### Calculated longitudinal speed of sound, transverse speed of sound, mean nearest-neighbour distance and bulk modulus for crystals of space group Cmmm

Calculated with SevenNet-0 in SevenNet 0.13.0: longitudinal speed of sound, transverse speed of sound, mean nearest-neighbour distance and bulk modulus for 6 crystals of space group Cmmm.

```
crystal       longitudinal speed of sound (km/s)  transverse speed of sound (km/s)  mean nearest-neighbour distance (Å)  bulk modulus (GPa)
CdSn2Pb3Te6                                  2.9                             1.591                                3.142               36.92
Fe2CoPt                                      3.8                             2.255                                2.579               91.69
Sr2Ca4GeSnO2                                 4.7                             2.691                                2.628               50.26
YRu2ReSi2                                    5.3                             2.335                                2.570              185.76
LiTa2AgO6                                    5.8                             3.216                                2.097              153.56
NaLiTa2O6                                    6.3                             3.802                                2.086              138.76
```

- A larger mean nearest-neighbour distance generally goes with a lower longitudinal speed of sound here, though not in every case.
- Sr2Ca4GeSnO2 and Fe2CoPt go against this: Sr2Ca4GeSnO2 has the larger mean nearest-neighbour distance (2.628 Å against 2.579 Å) but the higher longitudinal speed of sound (4.7 km/s against 3.8 km/s).
- With mean nearest-neighbour distance at 2.579 Å for Fe2CoPt and 2.570 Å for YRu2ReSi2, longitudinal speed of sound still separates them: 3.8 km/s and 5.3 km/s.